## Maximum gap near the Fermi level and distance to the site's neighbours for a set of point defects in crystals that contain selenium

Calculations with optPBE-vdW in VASP gave the maximum gap near the Fermi level and distance to the site's neighbours of the 6 point defects in crystals that contain selenium in this table.

| crystal | crystal structure | defect | max. gap near the Fermi level (eV) | mean distance to neighbours (Å) |
|---|---|---|---|---|
| WMo2Te4Se2 | P-6m2 | Sb-doped, cell of 36 atoms | 0.2 | 2.77 |
| Cu2ZnSnSe4 | I-42m | Ga-doped, cell of 40 atoms | 0.3 | 2.50 |
| ZrSe2 | CdI2 type | Cu-doped, cell of 27 atoms | 0.3 | 2.66 |
| SnSe2 | CdI2 type | Si-doped, cell of 27 atoms | 0.4 | 2.56 |
| Mo4Se7S | R3m | I-doped, cell of 24 atoms | 0.7 | 2.85 |
| Mg2GaCuSe4 | I-42m | As-doped, cell of 40 atoms | 0.8 | 2.51 |

The maximum gap near the Fermi level gives no clear guide to the distance to the site's neighbours here. I-doped Mo4Se7S has the largest distance to the site's neighbours in the table, 2.85 Å. Ga-doped Cu2ZnSnSe4 has the smallest distance to the site's neighbours, 2.50 Å.